### Table of refractive index and effective electron mass for crystals of space group Fm-3m

The table below lists the refractive index and effective electron mass of 14 crystals of space group Fm-3m. All values were calculated with r2SCAN in the unnamed code.

<table>
<tr><th>crystal</th><th>long-wavelength refractive index</th><th>electron mass (mₑ)</th></tr>
<tr><td>K2AgSbCl6</td><td>2.0</td><td>0.365</td></tr>
<tr><td>Cs3AlF6</td><td>1.5</td><td>0.440</td></tr>
<tr><td>CaSiF6</td><td>1.3</td><td>0.632</td></tr>
<tr><td>Ba2ZrSnO6</td><td>2.1</td><td>0.455</td></tr>
<tr><td>Ca2ScTaO6</td><td>2.1</td><td>0.563</td></tr>
<tr><td>Sr2HfGeO6</td><td>2.0</td><td>0.892</td></tr>
<tr><td>K2NaAlF6</td><td>1.4</td><td>0.537</td></tr>
<tr><td>Ca2SiGeO6</td><td>1.9</td><td>0.318</td></tr>
<tr><td>Sr2HfSiO6</td><td>2.0</td><td>0.735</td></tr>
<tr><td>K2TaNbO6</td><td>2.3</td><td>0.424</td></tr>
<tr><td>Cs2SiF6</td><td>1.4</td><td>0.520</td></tr>
<tr><td>Tl2SiF6</td><td>1.6</td><td>0.544</td></tr>
<tr><td>Sr2HfSnO6</td><td>2.0</td><td>0.359</td></tr>
<tr><td>SrMgTi2O6</td><td>2.4</td><td>0.609</td></tr>
</table>

Of the crystals listed, SrMgTi2O6 has the highest refractive index, at 2.4, and CaSiF6 has the lowest refractive index, at 1.3. Knowing the effective electron mass of a crystal here tells one little about its refractive index. The 5 crystals that contain fluorine have a mean refractive index of 1.4. For the others the mean is 2.1.